This table holds densities for 11 crystals of space group Pmc2_1. The values come from r2SCAN+D3(BJ) calculations in VASP. Unlike the other columns, the mean atomic mass follows directly from the formula.

\begin{tabular}{lrr}
\hline
crystal & mean atomic mass (u) & density (g/cm³) \\
\hline
SbAsS2I2 & 86 & 4.9 \\
Al2PN & 25 & 2.8 \\
B2PN & 17 & 3.2 \\
W2Se3S & 106 & 8.8 \\
Sb4Se3S3 & 82 & 5.3 \\
Bi2SeSCl2 & 100 & 6.1 \\
ReMoP2I2 & 100 & 7.4 \\
W2TeS3 & 99 & 8.2 \\
BaPbO2 & 94 & 8.0 \\
SbAs3Se6 & 82 & 5.3 \\
WMoP2I2 & 99 & 7.3 \\
\hline
\end{tabular}

As a rule, a higher density goes with a higher mean atomic mass in this table. Compare BaPbO2 and Bi2SeSCl2: the density is 8.0 g/cm³ against 6.1 g/cm³, the mean atomic mass 94 u against 100 u, so BaPbO2 combines a higher density with a mean atomic mass that is lower. Bi2SeSCl2 has heavier atoms than BaPbO2 but is still less dense. The cause is the larger room each atom of Bi2SeSCl2 takes up, 27.26 Å³ compared with 19.66 Å³. The 3 crystals that contain tungsten have a mean density of 8.1 g/cm³, the others one of 5.4 g/cm³.